For 10 films that contain thorium, the work function and density of states near the Fermi level were calculated with PBEsol, using VASP. The results are given in the following table.

```
crystal             crystal structure                     film  work function (eV)  DOS within 0.2 eV of the Fermi level (states/eV per atom)
ThS(110)                    rock salt                   10.0 Å               3.048                                                       0.93
Th5Ge2Pb3(11-20)                    –   9 Å, Ge at the surface               3.151                                                       0.79
Th2Cu(101)                          –   9 Å, Cu at the surface               3.291                                                       1.34
Th2Al(101)                          –   9 Å, Al at the surface               3.361                                                       1.19
Th8Sc2Al5(101)                      –  11 Å, Sc at the surface               3.487                                                       1.20
Th2CoPt(001)                        –   8 Å, Pt at the surface               3.572                                                       0.73
Th5Ni4Pd6Si10(100)                  –  10 Å, Ni at the surface               3.983                                                       0.72
ThCu2Ge2(100)                       –   8 Å, Cu at the surface               4.125                                                       0.50
ThSb2(100)                          –   9 Å, Sb at the surface               4.834                                                       0.67
ThAg2SnP2O2(100)                    –   8 Å, Sn at the surface               4.856                                                       0.61
```

In most cases, a larger work function was accompanied by a lower density of states near the Fermi level. An exception to this tendency was Th8Sc2Al5(101): its work function was larger than that of Th5Ge2Pb3(11-20) (3.487 eV against 3.151 eV), yet its density of states near the Fermi level was higher (1.20 states/eV per atom against 0.79 states/eV per atom). The highest density of states near the Fermi level in the table was found for Th2Cu(101) (1.34 states/eV per atom), the lowest for ThCu2Ge2(100) (0.50 states/eV per atom).